The volume per atom and density of crystals of space group P-4m2

We calculated the volume per atom and density for 9 crystals of space group P-4m2 with LDA in the unnamed code. The results are given in the table. Only the mean atomic mass was independent of the calculations, being fixed by the formula of each crystal.

\begin{tabular}{lrrr}
\hline
crystal & mean atomic mass (u) & volume per atom (Å³) & density (g/cm³) \\
\hline
HfVO4 & 49 & 9.7 & 8.4 \\
Hf3GeO8 & 61 & 10.4 & 9.8 \\
ZrHf3O8 & 63 & 10.7 & 9.8 \\
AlGa2AsN4 & 37 & 11.8 & 5.2 \\
CaHfNi2C2 & 60 & 13.6 & 7.3 \\
B2SbP & 44 & 14.1 & 5.1 \\
ZrTiS4 & 45 & 18.4 & 4.0 \\
GaAlSb2 & 85 & 28.1 & 5.0 \\
MgZnTe2 & 86 & 29.5 & 4.8 \\
\hline
\end{tabular}

The largest volume per atom in the table belonged to MgZnTe2, at 29.5 Å³, while HfVO4 had the smallest volume per atom, at 9.7 Å³. As a rule, though not without exceptions, the crystals with the larger volume per atom were those with the lower density. One exception was ZrHf3O8. Its volume per atom of 10.7 Å³ was larger than the 9.7 Å³ of HfVO4, but its density of 9.8 g/cm³ was higher than the 8.4 g/cm³ of HfVO4. Although each atom of ZrHf3O8 took up more room than in HfVO4, ZrHf3O8 had the higher density. This followed from the mean atomic masses, 63 u for ZrHf3O8 and 49 u for HfVO4. Density is mean atomic mass over volume per atom, and the difference in mass outweighed the difference in volume.